Using r2SCAN in the unnamed code, we computed the change in volume per atom, maximum gap near the Fermi level, distance to the site's neighbours and substitution energy of 10 tellurium-doped crystals. The table summarizes what came out.

```
crystal       crystal structure                      defect  change in volume (%)  max. gap near the Fermi level (eV)  mean distance to neighbours (Å)  substitution energy (eV)
K3I2Cl                    P-3m1  Te-doped, cell of 24 atoms                  0.12                                 3.3                           3.5363                     2.711
MgCd5S6                    P3m1  Te-doped, cell of 36 atoms                  1.89                                 1.5                           2.7794                     0.815
Ga3InP4                    Amm2  Te-doped, cell of 32 atoms                  3.14                                 1.4                           2.7168                     1.285
CdSiP2                    I-42d  Te-doped, cell of 32 atoms                  2.15                                 1.4                           2.7344                     1.629
Zn2Si2As3P                   C2  Te-doped, cell of 32 atoms                  2.65                                 1.3                           2.6256                     1.803
MgGeP2                    I-42d  Te-doped, cell of 32 atoms                  2.47                                 1.3                           2.7319                     1.135
Mo3Se4                      R-3  Te-doped, cell of 28 atoms                  0.58                                 1.2                           2.7395                     0.542
RuP3                        P-1  Te-doped, cell of 48 atoms                  1.88                                 1.1                           2.4600                     3.076
Rb5CuSe3                  P-62m  Te-doped, cell of 27 atoms                  2.05                                 0.6                           2.6652                     0.234
Ag2HgSiSe2S2                 C2  Te-doped, cell of 32 atoms                  1.15                                 0.5                           2.5247                     0.457
```

The table shows a positive tendency between distance to the site's neighbours and maximum gap near the Fermi level. A larger distance to the site's neighbours mostly comes with a larger maximum gap near the Fermi level. Te-doped Mo3Se4 and Te-doped Ga3InP4 go against this tendency. The distance to the site's neighbours of Te-doped Mo3Se4 (2.7395 Å) is larger than that of Te-doped Ga3InP4 (2.7168 Å), yet its maximum gap near the Fermi level (1.2 eV) is smaller than the maximum gap near the Fermi level of Te-doped Ga3InP4 (1.4 eV). The largest distance to the site's neighbours in the table belongs to Te-doped K3I2Cl, and the smallest distance to the site's neighbours belongs to Te-doped RuP3. The defects are neutral, and their energies are for atoms exchanged with the pure elements.